# Crystals of the Cu3Au type: Poisson's ratio and lattice parameter a

VASP was used with AM05 to calculate the Poisson's ratio and lattice parameter a of the 13 crystals of the Cu3Au type tabulated below. Mean atomic masses are included for reference and are derived from the formulae, not from the calculations.

| crystal | Poisson's ratio | mean atomic mass (u) | a (Å) |
|---|---|---|---|
| NiAu3 | 0.4145 | 162.4 | 3.941 |
| Au3Pd | 0.4120 | 174.3 | 4.020 |
| GaIr3 | 0.3545 | 161.6 | 3.828 |
| InIr3 | 0.3438 | 172.9 | 3.930 |
| NiPt3 | 0.3324 | 161.0 | 3.815 |
| Mg3Sc | 0.3320 | 29.5 | 4.488 |
| CoPt3 | 0.3213 | 161.0 | 3.819 |
| MnPt3 | 0.3098 | 160.0 | 3.863 |
| ScIn3 | 0.3077 | 97.4 | 4.458 |
| ScPt3 | 0.2903 | 157.5 | 3.946 |
| Co3Pt | 0.2860 | 93.0 | 3.598 |
| MnNi3 | 0.2730 | 57.8 | 3.500 |
| ScGa3 | 0.2629 | 63.5 | 4.048 |

The values of Poisson's ratio span from 0.2629 (ScGa3) up to 0.4145 (NiAu3). As a rule, though not without exception, a higher mean atomic mass is accompanied by a higher Poisson's ratio in this set.

ScPt3 and Mg3Sc go against this tendency. The mean atomic mass of ScPt3 is higher (157.5 u compared with 29.5 u), but its Poisson's ratio, at 0.2903, is lower than the 0.3320 of Mg3Sc. For NiAu3 and CoPt3, the mean atomic mass is much the same, 162.4 u as against 161.0 u. The Poisson's ratio is not: 0.4145 for NiAu3 and 0.3213 for CoPt3.